Table contents: bulk modulus, volume per atom, density and Young's modulus of 13 crystals of two elements, from EAM calculations performed with LAMMPS 22 Jul 2025.

```
crystal   structure  bulk modulus (GPa)  volume per atom (Å³)  density (g/cm³)  Young's modulus (GPa)
CuPt3    Cu3Au type              262.77                  13.9           19.357                  206.4
TaW6         I4/mmm              288.76                  16.1           18.930                  365.1
AgAu4          R-3m              150.20                  16.9           17.585                   83.5
Ta3W          Fm-3m              218.22                  17.3           17.399                  220.1
W5Mo2          C2/m              293.22                  15.9           16.599                  378.5
Ag5Au3           Pm              115.51                  17.0           13.824                   89.1
Ni3Pt    Cu3Au type              211.05                  11.4           13.457                  189.4
Co3Pd          Imm2              177.87                  12.2            9.650                  152.9
Ni2Mo3         C2/m              157.44                  14.3            9.405                  196.6
Cu6Ag          C2/m              141.29                  12.7            9.148                  113.6
Ni2Cu5         R-3m              148.03                  11.6            8.894                  155.1
Fe3Ni5         Amm2              138.83                  11.2            8.522                  142.3
Al5Ag          P2/m               90.78                  16.6            4.036                   73.9
```

W5Mo2 has the highest Young's modulus in the table (378.5 GPa), and Al5Ag has the lowest Young's modulus (73.9 GPa). Crystals with a higher Young's modulus tend to have a higher bulk modulus.

Fe3Ni5 deviates from this trend: its Young's modulus (142.3 GPa) exceeds that of AgAu4 (83.5 GPa), yet its bulk modulus (138.83 GPa) is lower than that of AgAu4 (150.20 GPa). The 3 crystals that contain tungsten have a mean Young's modulus of 321.2 GPa, against 140.3 GPa for the remainder.